Crystals of space group Pmmm: band gaps

Below are the band gaps of 11 crystals of space group Pmmm. We calculated them with mBJ, using VASP. Before these calculations, each crystal structure had been relaxed with PBEsol. Unlike the other values, the mean atomic mass is simply worked out from the formula.

```
crystal,mean atomic mass (u),band gap (eV)
TiSiO4,23.32,2.33
Mg2ZnO3,27.00,4.26
SiGeO4,27.45,4.73
ZrTi3O8,30.23,2.71
ZrSiO4,30.55,2.69
SnSiO4,35.13,3.22
HfSiO4,45.10,3.61
GeSn3O8,46.40,2.42
Hf2SiSnO8,52.65,3.82
BaSrZrSnO6,53.09,4.60
NaZnHI2,68.64,1.79
```

The band gap ranges from 1.79 eV for NaZnHI2 to 4.73 eV for SiGeO4. These crystals show no clear relation between band gap and mean atomic mass. Look at this series, where one element moves down a group: TiSiO4 2.33 eV, ZrSiO4 2.69 eV, HfSiO4 3.61 eV. The band gap rises at every step. Not all of these crystals are known to be makeable. Some exist only on paper, and these calculations do not settle the matter.